**Transverse speed of sound and shear modulus of crystals that contain oxygen from calculation**

The following table gives calculated values of transverse speed of sound and shear modulus for 7 crystals that contain oxygen. The calculations were carried out in MACE at the MACE-MPA-0+D3(BJ) level. The mean atomic mass listed for each crystal follows from its formula alone and does not come from the calculations.

```
crystal     structure  transverse speed of sound (km/s)  mean atomic mass (u)  shear modulus (GPa)
ScAl3O6            R3                               5.4                 22.19                  117
Rb2CdSeSO6       R-3m                               2.1                 44.58                   20
LaMg2TaO6         R-3                               3.6                 46.45                   77
Hf2TiVO8           Cm                               2.6                 48.65                   42
LaIn2PO6        P-3m1                               2.6                 49.55                   39
KHf2BiO6         Amm2                               3.0                 70.11                   73
Cs2BiSbO4          C2                               1.5                 82.57                   12
```

A general tendency emerges from the data, in that a higher transverse speed of sound is usually found in crystals with a higher shear modulus. Within the table, ScAl3O6 has the highest shear modulus, at 117 GPa, while Cs2BiSbO4 has the lowest, at 12 GPa.